Formation energy, density and mean nearest-neighbour distance of crystals of space group P4/mmm

Below are 9 crystals of space group P4/mmm. For each, the table gives formation energy, density and mean nearest-neighbour distance as calculated with PBEsol in VASP.

```
crystal    formation energy (eV/atom)  density (g/cm³)  mean nearest-neighbour distance (Å)
SnPb3S4                         −0.52             7.16                                 2.91
MgGeTeSe                        −0.58             5.38                                 2.84
ZnAl6Hg                          0.07             5.28                                 2.82
BaCaCd2O4                       −1.75             6.09                                 2.31
CsLaPb2O6                       −1.67             8.38                                 2.30
SrGaCO2                         −0.65             5.26                                 2.14
Sr2VSbO6                        −2.45             5.87                                 2.12
HfW2GeO8                        −2.09            10.24                                 2.10
Na4BN2Cl                        −0.70             1.34                                 2.07
```

The mean nearest-neighbour distance of SnPb3S4 is 2.91 Å, the largest here. The mean nearest-neighbour distance of Na4BN2Cl is 2.07 Å, the smallest here. A higher formation energy mostly goes with a larger mean nearest-neighbour distance in this table. SrGaCO2 goes against this: its formation energy is higher than that of BaCaCd2O4 (−0.65 eV/atom against −1.75 eV/atom), yet its mean nearest-neighbour distance is smaller (2.14 Å against 2.31 Å).